Crystals that contain germanium, density of states near the Fermi level and mean nearest-neighbour distance from calculation

The density of states near the Fermi level and mean nearest-neighbour distance of 11 crystals that contain germanium were calculated with WC in GPAW and are tabulated below.

| crystal | structure | DOS within 0.2 eV of the Fermi level (states/eV per atom) | mean nearest-neighbour distance (Å) |
|---|---|---|---|
| LaRu2Ge2 | I4/mmm | 0.5 | 2.6090 |
| NbGe2 | P6_222 | 0.4 | 2.6633 |
| CuAgGe2 | P-3m1 | 0.4 | 2.5157 |
| LaRhGe3 | I4mm | 0.3 | 2.5761 |
| NbMoGe4 | P4/mmm | 0.3 | 2.7102 |
| CaCu2Ge2 | I4/mmm | 0.3 | 2.5717 |
| LaAu2Ge2 | I4/mmm | 0.3 | 2.7061 |
| Si3GeC2 | P3m1 | 0.3 | 1.9789 |
| GeSn2Pb | P3m1 | 0.2 | 2.7508 |
| GeSnPb2 | P-4m2 | 0.2 | 2.7931 |
| GePbP2 | I-42d | 0.0 | 2.4764 |

GeSnPb2 has the largest mean nearest-neighbour distance in the table, at 2.7931 Å, and Si3GeC2 the smallest, at 1.9789 Å. Density of states near the Fermi level and mean nearest-neighbour distance are not clearly related in these crystals.